## Crystals of space group R3: calculated Poisson's ratio, formation energy and elastic constant C13

Below are Poisson's ratio, formation energy and elastic constant C13 of 6 crystals of space group R3. They come from MACE-MPA-0 calculations run in MACE. The mean atomic mass is not a result of the calculations. It follows from the formula.

```
crystal    mean atomic mass (u)  Poisson's ratio  formation energy (eV/atom)  C13 (GPa)
LuGa3O6                   48.01           0.3263                      −2.410        106
MgHf2ZnO6                 54.27           0.3386                      −3.047         84
Ni4Si3Ge                  48.96           0.3568                      −0.379        137
La5YO9                    61.83           0.3757                      −3.596         74
LaY2ScO6                  45.77           0.2978                      −3.629         76
Ni8Si7Ge                  46.17           0.3494                      −0.419        141
```

The mean atomic mass and the Poisson's ratio tend to rise together. One exception involves LuGa3O6 and Ni8Si7Ge. Of the two, LuGa3O6 has the higher mean atomic mass, 48.01 u to 46.17 u. Its Poisson's ratio, at 0.3263, is lower than the 0.3494 of Ni8Si7Ge. For the Poisson's ratio, LaY2ScO6 marks the low end of the table and La5YO9 the high end.